Elastic constant C44, maximum zone-centre phonon frequency without LO shift, formation energy and Young's modulus of crystals of four elements

We calculated the elastic constant C44, maximum zone-centre phonon frequency without LO shift, formation energy and Young's modulus of 13 crystals of four elements with PET-OMat-S, using UPET 0.3.1. The results are listed below.

| crystal | structure | C44 (GPa) | max. phonon at Γ, no LO shift (cm⁻¹) | formation energy (eV/atom) | Young's modulus (GPa) |
|---|---|---|---|---|---|
| Ba2CeWS6 | P4/mmm | 19.0 | 396.90 | −1.37 | 71 |
| Mg4Cu4Se3S5 | R3m | 2.8 | 366.64 | −0.68 | 24 |
| Ti2Al3AgRu4 | P4mm | 79.4 | 371.15 | −0.60 | 187 |
| SnPb2SeS2 | I4/mmm | 11.8 | 161.05 | −0.51 | 60 |
| Ti3Cr3Al2C4 | P3m1 | 112.2 | 660.29 | −0.46 | 266 |
| BaTiAl4Au4 | P4mm | 1.1 | 387.28 | −0.42 | 20 |
| Sn5TeSe2S2 | R-3m | 38.8 | 209.16 | −0.39 | 58 |
| Sn4Te2SeS | P4/mmm | 10.4 | 93.50 | −0.31 | 56 |
| TiAlAgRu | I-4m2 | 58.5 | 305.21 | −0.28 | 82 |
| Ni2Ru2SiGe | P-6m2 | 91.2 | 351.37 | −0.26 | 217 |
| Al2In3SbAs4 | R3m | 24.3 | 341.03 | −0.24 | 67 |
| Mn2NiAuPb2 | R3m | 22.3 | 205.44 | 0.16 | 53 |
| ScRe5Sn2C2 | I4/mmm | 37.6 | 761.66 | 0.25 | 193 |

The Young's modulus ranges from 20 GPa for BaTiAl4Au4 to 266 GPa for Ti3Cr3Al2C4. The Young's modulus and the elastic constant C44 tend to rise together: a higher Young's modulus usually comes with a higher elastic constant C44. Ba2CeWS6 and Sn5TeSe2S2 go against this tendency. Ba2CeWS6 has the higher Young's modulus (71 GPa against 58 GPa), yet its elastic constant C44 is lower: 19.0 GPa against 38.8 GPa.